For 10 elemental crystals, the Grüneisen parameter, elastic constant C12, heat capacity at 300 K and linear thermal expansion coefficient at 300 K given here come from LDA calculations run in VASP.

```
crystal   Grüneisen parameter at 300 K  C12 (GPa)  isobaric heat capacity at 300 K (J/(K·mol of atoms))  linear thermal expansion at 300 K (×10⁻⁶/K)
Pb (fcc)                           2.5      48.76                                                 26.36                                           22
Ag (fcc)                           2.5     125.49                                                 25.16                                           15
Rh (fcc)                           2.3     225.69                                                 24.57                                            7
Mn (fcc)                           2.2     268.10                                                 24.47                                            9
Au (fcc)                           3.2     185.55                                                 25.61                                           13
Cu (fcc)                           2.0     165.00                                                 24.11                                           13
Y (hcp)                            0.6      23.35                                                 25.69                                            6
Ru (hcp)                           2.1     227.03                                                 23.71                                            6
Tc (fcc)                           2.7     263.88                                                 25.03                                            8
Pd (fcc)                           2.2     204.43                                                 25.46                                           10
```

Crystals with a higher elastic constant C12 mostly have a lower heat capacity at 300 K, though not without exception. Tc and Cu go against this tendency: Tc has the higher elastic constant C12 (263.88 GPa against 165.00 GPa), yet its heat capacity at 300 K is higher (25.03 J/(K·mol of atoms) against 24.11 J/(K·mol of atoms)). The elastic constants C12 span 23.35 GPa (Y) to 268.10 GPa (Mn).